# Elastic constant C33 and bulk modulus for crystals of space group P4/nmm

The table lists the elastic constant C33 and bulk modulus of 15 crystals of space group P4/nmm, calculated with PBEsol in the unnamed plane-wave code.

```
crystal     C33 (GPa)  bulk modulus (GPa)
LiMgBi          57.75               37.17
CaCdBiF         61.56               46.75
LaCrPO         126.65               95.60
ThTeO          115.84              101.19
ThAl2Au2       170.07              127.24
ThCu2Ge2       165.44              128.59
ZrPtGe2        208.53              143.46
NiPd2IrGe2     307.42              188.95
TaNb           281.00              196.19
MoSiGe         419.50              196.46
TaSN           397.62              223.26
NiIrGe         371.04              235.67
TaVN           495.56              301.28
NbRuN          451.42              308.08
TiNbN2         676.60              317.39
```

The elastic constant C33 ranges from 57.75 GPa for LiMgBi to 676.60 GPa for TiNbN2. A higher elastic constant C33 tends to go with a higher bulk modulus.

Against this, MoSiGe has a higher elastic constant C33 than NiIrGe (419.50 GPa against 371.04 GPa) but a lower bulk modulus (196.46 GPa against 235.67 GPa). Averaged over the 4 crystals that contain nitrogen, the elastic constant C33 is 505.30 GPa. Over the others it is 207.71 GPa.